The table lists the density, volume per atom and net spin moment per atom of 11 crystals of space group Cmme, as calculated with PBEsol in VASP. The mean atomic mass was obtained from the formula, not from the calculations.

| crystal | density (g/cm³) | volume per atom (Å³) | net moment per atom (μB) | mean atomic mass (u) |
|---|---|---|---|---|
| Fe2Ni | 8.745 | 10.8 | 1.696 | 57 |
| NdClO | 6.155 | 17.6 | 0.000 | 65 |
| NdBrO | 6.741 | 19.7 | 0.000 | 80 |
| HfCoPtSi2 | 11.407 | 14.2 | 0.025 | 98 |
| MnFeCo | 8.716 | 10.8 | 1.729 | 57 |
| FeMo | 9.498 | 13.3 | 1.049 | 76 |
| FeCo | 8.781 | 10.9 | 2.097 | 57 |
| KMnFeAs2 | 5.209 | 19.1 | 0.541 | 60 |
| FeCoNiW | 12.898 | 11.5 | 0.501 | 89 |
| TaVCo6 | 10.856 | 11.2 | 0.511 | 73 |
| MnFe2 | 8.587 | 10.7 | 1.678 | 56 |

The volume per atom ranges from 10.7 Å³ for MnFe2 to 19.7 Å³ for NdBrO. In general, the net spin moment per atom is smaller where the volume per atom is larger. Not all crystals follow this pattern. For FeCo, the volume per atom is 10.9 Å³ and thus larger than the 10.7 Å³ of MnFe2, while the net spin moment per atom of FeCo (2.097 μB) is larger than that of MnFe2 (1.678 μB). A further exception is given by FeMo and TaVCo6: the volume per atom of FeMo is larger (13.3 Å³ against 11.2 Å³), yet its net spin moment per atom is larger (1.049 μB against 0.511 μB).